### Density of states near the Fermi level, formation energy and volume per atom of crystals of space group P-3m1

For 8 crystals of space group P-3m1, the density of states near the Fermi level, formation energy and volume per atom were calculated with rev-vdW-DF2, using VASP. The results are gathered in the table below. The mean atomic mass in the table is not a result of the calculations. It follows directly from the formula.

\begin{tabular}{lrrrr}
\hline
crystal & DOS within 0.2 eV of the Fermi level (states/eV per atom) & formation energy (eV/atom) & volume per atom (Å³) & mean atomic mass (u) \\
\hline
Ga2PN & 0.336 & 0.2484 & 13.3 & 46 \\
Ga2Ge2Te5 & 0.383 & -0.1337 & 27.2 & 103 \\
Sn3Te2Se4 & 0.287 & -0.2362 & 27.9 & 103 \\
NbSn2S6 & 0.276 & -0.6983 & 21.6 & 58 \\
TiMo2Se4S2 & 0.368 & -0.7973 & 19.6 & 69 \\
Ge2As2O5 & 0.055 & -0.8187 & 13.2 & 42 \\
TiPtS4 & 0.184 & -0.9633 & 18.9 & 62 \\
ZrMoN2 & 0.328 & -1.0336 & 11.1 & 54 \\
\hline
\end{tabular}

If we compare the mean atomic mass with the volume per atom, we see a general tendency for a higher mean atomic mass to come with a larger volume per atom. The tendency is not without exceptions. Compare TiMo2Se4S2 with NbSn2S6: the mean atomic mass of TiMo2Se4S2, 69 u, is higher than the 58 u of NbSn2S6, and yet the volume per atom of TiMo2Se4S2, 19.6 Å³, is smaller than that of NbSn2S6, 21.6 Å³. Of all the crystals listed, Sn3Te2Se4 has the largest volume per atom, at 27.9 Å³. The smallest volume per atom belongs to ZrMoN2, at 11.1 Å³.